### Properties of crystals of four elements: volume per atom, effective hole mass, effective electron mass and minimum direct gap

The table lists the volume per atom, effective hole mass, effective electron mass and minimum direct gap of 9 crystals of four elements, as calculated with AM05 in Quantum ESPRESSO 7.5.

```
crystal             volume per atom (Å³)  hole mass (mₑ)  electron mass (mₑ)  minimum direct gap (eV)
K2TlBiCl6 (Fm-3m)                   36.8             0.2                0.29                      2.0
Cs2TlBiCl6 (Fm-3m)                  37.7             0.2                0.30                      2.1
MgBeCd2Te4 (P3m1)                   31.4             0.3                0.12                      1.3
LiYRhSb (F-43m)                     17.7             0.3                0.39                      1.2
MgZn2BeTe4 (P3m1)                   28.0             0.3                0.14                      1.7
LiScRhSb (F-43m)                    16.1             0.4                0.50                      1.3
Y2ScAlO6 (P-6m2)                    12.6             1.4                0.88                      3.2
Sc2HfGeO7 (Cm)                      13.5             3.1                1.56                      4.6
La2YAlO6 (P3m1)                     13.6             4.0                0.64                      3.0
```

Cs2TlBiCl6 shows the largest volume per atom of the table and Y2ScAlO6 the smallest. Where the effective hole mass is larger, the volume per atom is usually smaller. Not all crystals follow this pattern. For La2YAlO6, the effective hole mass is 4.0 mₑ and thus larger than the 1.4 mₑ of Y2ScAlO6, while the volume per atom of La2YAlO6 (13.6 Å³) is larger than that of Y2ScAlO6 (12.6 Å³). Averaged over the 3 crystals that contain oxygen, the volume per atom is 13.2 Å³. The remaining crystals average 27.9 Å³.